We calculated the density and mean nearest-neighbour distance of 10 crystals that contain platinum with SevenNet-l3i5, using SevenNet 0.13.0, and collect the results here. The column with the mean atomic mass needs no calculation, since it follows from the formula.

```
crystal                density (g/cm³)  mean nearest-neighbour distance (Å)  mean atomic mass (u)
CoPt2Si6 (Immm)                   7.68                                 2.35                  68.6
CoNiPt2Si4 (Pm)                   9.47                                 2.33                  77.5
FeCo2Pt (P2/m)                   12.13                                 2.59                  92.2
ZnPtSi (half-Heusler)             9.42                                 2.55                  96.2
NiPtGe2 (Pmc2_1)                 10.90                                 2.43                  99.8
Ni3PtSi2Pb2 (Pm)                 10.51                                 2.42                 105.2
MnPtSb (half-Heusler)            10.20                                 2.70                 123.9
LiLu2Pt (Heusler)                11.22                                 2.98                 138.0
FePt5 (P-3m1)                    19.23                                 2.66                 171.9
Pt3W (I4/mmm)                    20.48                                 2.78                 192.3
```

There is a tendency for the mean nearest-neighbour distance and the mean atomic mass to rise together, so a larger mean nearest-neighbour distance usually comes with a higher mean atomic mass. One exception is FeCo2Pt, with a mean nearest-neighbour distance of 2.59 Å and a mean atomic mass of 92.2 u, compared with Ni3PtSi2Pb2, with a mean nearest-neighbour distance of 2.42 Å and a mean atomic mass of 105.2 u. Its mean nearest-neighbour distance is larger, but its mean atomic mass is lower. In this table, LiLu2Pt has the largest mean nearest-neighbour distance, at 2.98 Å, and CoNiPt2Si4 the smallest, at 2.33 Å.